# Calculated change in volume per atom, maximum gap near the Fermi level and distance to the site's neighbours for point defects in crystals that contain nitrogen

This table collects calculated change in volume per atom, maximum gap near the Fermi level and distance to the site's neighbours for 12 point defects in crystals that contain nitrogen. The method throughout is PBEsol, and the program is VASP.

```
crystal    crystal structure                                            defect  change in volume (%)  max. gap near the Fermi level (eV)  mean distance to neighbours (Å)
SiGeN2O                 P2_1                                             25% F                 4.051                                 1.6                           2.0686
NaNO2                   Imm2                         P-doped, cell of 32 atoms                 3.502                                 1.8                           1.5284
Ga3InN4                 P3m1                                          8.33% Sn                 2.762                                 0.3                           2.0918
Al2GaInN4                I-4                        As-doped, cell of 32 atoms                 1.835                                 1.1                           2.0705
Hf3Si3N8                  C2                        Ge-doped, cell of 28 atoms                 1.260                                 1.7                           1.9375
KNa2BN2               I4/mmm                        Cu-doped, cell of 30 atoms                 1.008                                 1.8                           2.1926
HfSi4GeN8              F-43m                                           6.25% O                 0.847                                 3.0                           1.9672
ScAlGaN3                I4mm                        Zn-doped, cell of 30 atoms                 0.360                                 0.7                           2.1995
YSc2InN4                 R3m  25% Mg, −2.4% biaxial strain in the (0001) plane                 0.015                                 0.5                           2.2721
ScAlN2                  C2/m                         O-doped, cell of 32 atoms                −0.082                                 0.8                           2.2052
AlN                 P6_3/mmc                        Si-doped, cell of 32 atoms                −0.090                                 2.5                           1.8786
ScInN2                  P3m1                                            25% Ti                −8.457                                 1.0                           2.0182
```

Among these crystals the distance to the site's neighbours is largest for YSc2InN4 with 25% Mg and smallest for P-doped NaNO2, with values of 2.2721 Å and 1.5284 Å. Broadly, the maximum gap near the Fermi level moves against the distance to the site's neighbours: a larger distance to the site's neighbours mostly goes with a smaller maximum gap near the Fermi level.

Cu-doped KNa2BN2 and ScInN2 with 25% Ti show an exception. The distance to the site's neighbours is larger for Cu-doped KNa2BN2 (2.1926 Å, against 2.0182 Å for ScInN2 with 25% Ti), yet the maximum gap near the Fermi level of Cu-doped KNa2BN2 is larger: 1.8 eV against 1.0 eV. A similar distance to the site's neighbours does not guarantee a similar maximum gap near the Fermi level. For Ge-doped Hf3Si3N8 and HfSi4GeN8 with 6.25% O the distance to the site's neighbours is 1.9375 Å and 1.9672 Å, while the maximum gap near the Fermi level is 1.7 eV and 3.0 eV. For the 4 crystals that contain scandium, the mean distance to the site's neighbours comes to 2.1738 Å. The remaining crystals give a mean of 1.9669 Å.